For 14 elemental crystals, we collect here the mean nearest-neighbour distance and elastic constant C33 as calculated with EAM using LAMMPS.

| crystal | mean nearest-neighbour distance (Å) | C33 (GPa) |
|---|---|---|
| Ni (hcp) | 2.4688 | 246.7 |
| Cu (hcp) | 2.5509 | 265.0 |
| Ru (hcp) | 2.6522 | 792.3 |
| Ta (P6/mmm) | 2.7199 | 373.6 |
| Ti (P6/mmm) | 2.7250 | 214.7 |
| Re (hcp) | 2.7395 | 681.4 |
| Pd (P6_3/mmc) | 2.7440 | 287.5 |
| Pt (hcp) | 2.7690 | 352.2 |
| Ag (hcp) | 2.8758 | 177.9 |
| Au (hcp) | 2.8760 | 228.7 |
| Au (P6_3/mmc) | 2.8800 | 223.9 |
| Ag (P6_3/mmc) | 2.8870 | 168.3 |
| Mg (P6_3/mmc) | 3.1780 | 77.3 |
| Zr (hcp) | 3.1879 | 180.2 |

The elastic constant C33 and the mean nearest-neighbour distance tend to run counter to each other, with a higher elastic constant C33 generally accompanied by a smaller mean nearest-neighbour distance. Re does not fit this tendency: its elastic constant C33 is higher than that of Ni (681.4 GPa against 246.7 GPa), yet its mean nearest-neighbour distance is larger (2.7395 Å against 2.4688 Å). Of all entries, Ru shows the highest elastic constant C33, 792.3 GPa, and Mg the lowest, 77.3 GPa.